The following 10 crystals that contain nickel were calculated with PET-OMat-S in UPET, and the table gives their mean nearest-neighbour distance and formation energy.

```
crystal                  mean nearest-neighbour distance (Å)  formation energy (eV/atom)
HfNi3 (R-3m)                                          2.5346                      −0.530
La2Zn3Ni2Pd2Ge3 (P-3m1)                               2.6984                      −0.516
Ni2Pt2Si3Ge (P4mm)                                    2.3483                      −0.390
NiSi (NiAs type)                                      2.3539                      −0.376
Co2NiSi3 (P-3m1)                                      2.3954                      −0.369
Ni3Se2 (R32)                                          2.3754                      −0.255
Mn2FeNi12Pt (Pmmm)                                    2.4983                      −0.095
Fe5Co2NiPt2 (P4/mmm)                                  2.5177                      −0.092
CoNi2Pt (P2/m)                                        2.5726                      −0.035
Co5Ni4 (I4/mmm)                                       2.4614                      −0.007
```

Sorting the crystals by mean nearest-neighbour distance gives no systematic ordering of the formation energy. At the upper end of the mean nearest-neighbour distance range is La2Zn3Ni2Pd2Ge3 with 2.6984 Å. At the lower end is Ni2Pt2Si3Ge with 2.3483 Å. Calculations of this type do not show that all of these crystals can be made. Some have not been made and exist only on paper.